**Calculated density and mean nearest-neighbour distance for crystals that contain indium**

We ran rev-vdW-DF2 calculations in CP2K for 11 crystals that contain indium, and the table gives their density and mean nearest-neighbour distance. Unlike the other columns, the mean atomic mass comes from the formula and was not calculated.

```
crystal        structure  density (g/cm³)  mean nearest-neighbour distance (Å)  mean atomic mass (u)
InGeSbTe4            R3m              6.3                                 2.99                117.09
ScInPI              P4mm              4.4                                 2.86                 79.41
In2TeSe              R3m              5.4                                 2.79                109.05
GaIn2Sb3            Imm2              5.4                                 2.76                110.77
InAlSb2            P-4m2              4.8                                 2.75                 96.33
AlGaIn4Bi4P2        C222              6.1                                 2.71                121.15
GaIn5As3P3          P3m1              4.9                                 2.58                 80.13
InCuTeS       I2_12_12_1              5.4                                 2.46                 84.51
Ga2InP3             Imm2              4.3                                 2.41                 57.86
GaIn3N4             R-3m              8.0                                 2.29                 58.78
InCuF4              C2/m              4.9                                 2.10                 42.39
```

There is a tendency for the mean atomic mass to be higher in crystals whose mean nearest-neighbour distance is larger. An exception appears with ScInPI (mean nearest-neighbour distance 2.86 Å, mean atomic mass 79.41 u) and AlGaIn4Bi4P2 (mean nearest-neighbour distance 2.71 Å, mean atomic mass 121.15 u): the crystal with the larger mean nearest-neighbour distance, ScInPI, has the lower mean atomic mass. No crystal here exceeds the mean nearest-neighbour distance of InGeSbTe4, which is 2.99 Å, and none falls below that of InCuF4, which is 2.10 Å.

Keep in mind that these calculations say nothing about whether every crystal here can actually be made. Some exist only on paper.